### Crystals that contain nitrogen and their calculated band gap, density and effective electron mass

Calculated values of band gap, density and effective electron mass are given below for 9 crystals that contain nitrogen. All were obtained with LDA using VASP.

| crystal | structure | band gap (eV) | density (g/cm³) | electron mass (mₑ) |
|---|---|---|---|---|
| KLi2BN2 | I4/mmm | 3.47 | 2.3 | 0.51 |
| AlB2N3 | I-4m2 | 3.06 | 3.5 | 0.43 |
| MgTiN2 | I-42d | 2.20 | 3.4 | 0.81 |
| Li2ZrN2 | P-3m1 | 1.69 | 4.5 | 0.69 |
| Th2TeN2 | I4/mmm | 1.46 | 9.8 | 0.47 |
| GaInBN3 | P3m1 | 0.92 | 6.2 | 0.21 |
| GeSn2N4 | P2_1/m | 0.71 | 5.9 | 0.15 |
| YSc3InN5 | Cm | 0.61 | 5.7 | 0.37 |
| Sn3N4 | P31c | 0.43 | 5.9 | 0.11 |

Crystals with a larger band gap tend to have a larger effective electron mass as well. This tendency is not followed by KLi2BN2 and MgTiN2. Although KLi2BN2 has the larger band gap (3.47 eV against 2.20 eV), its effective electron mass is smaller (0.51 mₑ against 0.81 mₑ). The tendency is likewise not followed by AlB2N3 and Li2ZrN2. The larger band gap is found for AlB2N3 (3.06 eV, compared with 1.69 eV for Li2ZrN2), while the effective electron mass of AlB2N3, 0.43 mₑ, is smaller than that of Li2ZrN2, 0.69 mₑ.

The band gaps given by LDA are, as a rule, smaller than the measured values. The volumes calculated with LDA are as a rule slightly smaller than measured, which makes the densities slightly too high.